The work function and surface energy of 18 films with (110) faces that contain ruthenium have been calculated with PBE, using CP2K 2026.2. The results are collected in the following table.

```
crystal,crystal structure,film,work function (eV),surface energy (J/m²)
TiRu2W(110),P4/mmm,12.5 Å,4.519,2.40
TiNbRu2(110),P4/mmm,4.4 Å,4.407,2.15
TiTaRu2(110),P4/mmm,4.4 Å,4.439,2.22
NiCuRu(110),I4mm,3.7 Å,4.810,2.10
AgIrRu2(110),Pmmm,8.9 Å,5.086,1.83
RuGe(110),CsCl type,8.6 Å,4.873,1.30
TaNbRu2(110),P4/mmm,6.5 Å,4.666,2.39
Al3NiRu(110),I4mm,8.7 Å,4.764,1.59
NiPtRu2(110),P4mm,7.6 Å,5.057,2.52
Ti2RuRe(110),Heusler,6.6 Å,4.746,2.76
TiAlAgRu(110),F-43m,8.9 Å,4.434,1.50
TaAlCoRu(110),P4mm,4.4 Å,4.723,2.05
TaAlNiRu(110),P4mm,8.6 Å,4.575,1.90
TiRu(110),CsCl type,8.7 Å,4.642,2.57
HfRu(110),CsCl type,13.8 Å,4.372,2.34
Ru(110),fcc,5.3 Å,4.641,2.82
NbAlRu2(110),Heusler,8.7 Å,4.611,2.49
Al2CuRu(110),P4/mmm,6.5 Å,4.754,1.61
```

The work function ranges from 4.372 eV for HfRu(110) to 5.086 eV for AgIrRu2(110). Across these crystals, the surface energy gives no clear indication of the work function. For the 6 entries that contain titanium, the mean work function comes to 4.531 eV. The other entries give a mean of 4.744 eV.